The lattice parameter a, band gap and density given here for 6 crystals of space group Pbcn were obtained by calculation, using WC as implemented in SIESTA 5.4.2. The band gaps from WC usually come out smaller than measured band gaps.

<table>
<tr><th>crystal</th><th>a (Å)</th><th>band gap (eV)</th><th>density (g/cm³)</th></tr>
<tr><td>MgH2</td><td>4.477</td><td>3.4</td><td>1.5</td></tr>
<tr><td>TaAlO4</td><td>4.462</td><td>3.2</td><td>7.5</td></tr>
<tr><td>GeO2</td><td>4.362</td><td>1.3</td><td>6.1</td></tr>
<tr><td>Ta2C</td><td>4.903</td><td>0.0</td><td>15.2</td></tr>
<tr><td>Mo2C</td><td>4.715</td><td>0.0</td><td>9.2</td></tr>
<tr><td>W2C</td><td>4.716</td><td>0.0</td><td>16.9</td></tr>
</table>

Among the crystals, 3 contain carbon. Their mean band gap is 0.0 eV, compared with 2.6 eV for the others. Crystals with a higher density mostly have a smaller band gap, though not in every case. Compare TaAlO4 with GeO2. Although TaAlO4 has the higher density (7.5 g/cm³, against 6.1 g/cm³ for GeO2), its band gap of 3.2 eV is larger than the 1.3 eV of GeO2.